Table of densities for crystals of space group Cm that contain oxygen

For 15 crystals of space group Cm that contain oxygen, we calculated the densities with SevenNet-l3i5 in SevenNet 0.13.0, and the results are gathered in the table below. We should keep in mind that the mean atomic mass comes from the formula alone, not from the calculations.

| crystal | density (g/cm³) | mean atomic mass (u) |
|---|---|---|
| HfPbO3 | 9.8 | 87 |
| ZrTiPb2O6 | 7.5 | 65 |
| Mg4GeSnSe4O4 | 3.6 | 48 |
| Hf2Si2SO7 | 6.1 | 46 |
| Ta2Nb4O15 | 5.7 | 46 |
| Y2TaPO8 | 6.0 | 43 |
| MgZn4SnO6 | 5.2 | 42 |
| HfTi2NbO8 | 5.1 | 41 |
| MgSnO3 | 5.5 | 38 |
| MgZn2O3 | 4.6 | 34 |
| Sc3Zn2GaO8 | 4.5 | 33 |
| ScGaO3 | 4.6 | 33 |
| Mg4ZnCdO6 | 4.0 | 31 |
| AlGaO3 | 4.7 | 29 |
| ZrSi3O8 | 3.9 | 25 |

Among these crystals, HfPbO3 has the highest density, at 9.8 g/cm³, and Mg4GeSnSe4O4 the lowest density, at 3.6 g/cm³. Crystals with a higher mean atomic mass mostly have a higher density as well, although this is a tendency rather than a strict rule. Compare Mg4GeSnSe4O4 with MgSnO3. Although the mean atomic mass of Mg4GeSnSe4O4 (48 u) is higher than that of MgSnO3 (38 u), the density of Mg4GeSnSe4O4 (3.6 g/cm³) is lower than that of MgSnO3 (5.5 g/cm³). The lower density of Mg4GeSnSe4O4 comes entirely from the space its atoms occupy. Its volume per atom is 21.7 Å³, whereas for MgSnO3 it is 11.6 Å³, and this difference is large enough to offset the heavier atoms of Mg4GeSnSe4O4. Averaged over the 3 crystals that contain hafnium, the density is 7.0 g/cm³, compared with 5.0 g/cm³ for the remaining crystals.